**Table of lattice parameter a, formation energy and lattice parameter b for crystals of space group P2_1/m that contain nitrogen**

Below are calculated lattice parameter a, formation energy and lattice parameter b for 7 crystals of space group P2_1/m that contain nitrogen. Method: SevenNet-0, program: SevenNet 0.13.0.

```
crystal   a (Å)  formation energy (eV/atom)  b (Å)
LaCBrN2    5.42                       -1.24   4.10
LaCN2Cl    5.37                       -1.34   4.03
ZrHfCN     5.67                       -1.41   3.28
Zr2TiN3    5.52                       -1.70   3.20
TaWMo2N2   6.21                       -0.50   3.12
Ge2SiN4    7.94                       -0.45   3.04
Si2GeN4    7.77                       -0.80   2.98
```

The largest lattice parameter a belongs to Ge2SiN4 (7.94 Å), the smallest to LaCN2Cl (5.37 Å). Lattice parameter a and lattice parameter b tend to move in opposite directions here. The crystals with a larger lattice parameter a mostly show a smaller lattice parameter b. This does not hold for LaCBrN2 and LaCN2Cl, though: the lattice parameter a of LaCBrN2 is larger (5.42 Å compared with 5.37 Å), yet its lattice parameter b is larger than that of LaCN2Cl (4.10 Å compared with 4.03 Å). Mean lattice parameter a: 5.49 Å for the 3 crystals that contain carbon, 6.86 Å for all others.